# Crystals of space group Cc and their effective electron mass and minimum direct gap

Below you'll find the effective electron mass and minimum direct gap of 14 crystals of space group Cc. Everything was calculated in VASP at the r2SCAN level. The mean atomic mass is fixed by the formula alone and isn't an output of the calculations.

```
crystal,electron mass (mₑ),mean atomic mass (u),minimum direct gap (eV)
Cu2SiSe3,0.1,65.3,0.69
AgHgAsS3,0.6,79.9,1.57
AgHgPS3,0.5,72.6,1.59
MgZn3O4,0.2,35.6,1.84
In2S3,0.2,65.2,2.11
Ga2TeSeS,0.4,75.6,2.34
AlGaS3,0.4,38.6,2.78
TiGeN2O,2.2,32.9,3.06
YNbCd2O6,0.7,50.3,3.24
Ge2SiN4,0.3,32.8,3.26
SnSiO4,0.5,35.1,3.88
Mg2HfGeO6,0.4,39.6,3.91
TiSnO4,3.7,38.4,4.53
Si5GeN8,0.5,23.2,4.91
```

- The largest minimum direct gap in the table belongs to Si5GeN8, at 4.91 eV, and the smallest to Cu2SiSe3, at 0.69 eV.
- Crystals with a larger minimum direct gap mostly have a lower mean atomic mass.
- It doesn't hold for YNbCd2O6 compared with MgZn3O4. Its minimum direct gap is larger (3.24 eV against 1.84 eV), yet its mean atomic mass, at 50.3 u, is higher than that of MgZn3O4, at 35.6 u.